**Computed volume per atom and density across crystals that contain lanthanum**

This table gives the volume per atom and density of 7 crystals that contain lanthanum as calculated with PBEsol in VASP. Mean atomic masses were worked out from the formulas and do not depend on the method of calculation. These results say nothing about whether every crystal listed can be made. Some are known only from calculations.

```
crystal	structure	volume per atom (Å³)	density (g/cm³)	mean atomic mass (u)
LaRh3B2	P6/mmm	13.36	9.72	78.21
La2Zn3NiPd3Ge3	P3m1	17.52	8.45	89.15
CsLaTiNbO6	F-43m	12.91	6.54	50.86
La4ZnAs4O	P-43m	24.45	6.36	93.67
RbLaCuO3	Imm2	15.22	6.11	55.99
KLaCd2O4	P4/mmm	16.02	6.05	58.35
La2O3	Ia-3	17.92	6.04	65.16
```

The mean atomic mass and the volume per atom move mostly in the same direction: a higher mean atomic mass usually goes with a larger volume per atom. LaRh3B2 and KLaCd2O4 go against this tendency: LaRh3B2 has the higher mean atomic mass (78.21 u against 58.35 u), yet its volume per atom is smaller, 13.36 Å³ against 16.02 Å³. Of all crystals in the table, La4ZnAs4O has the largest volume per atom, at 24.45 Å³, and CsLaTiNbO6 the smallest, at 12.91 Å³.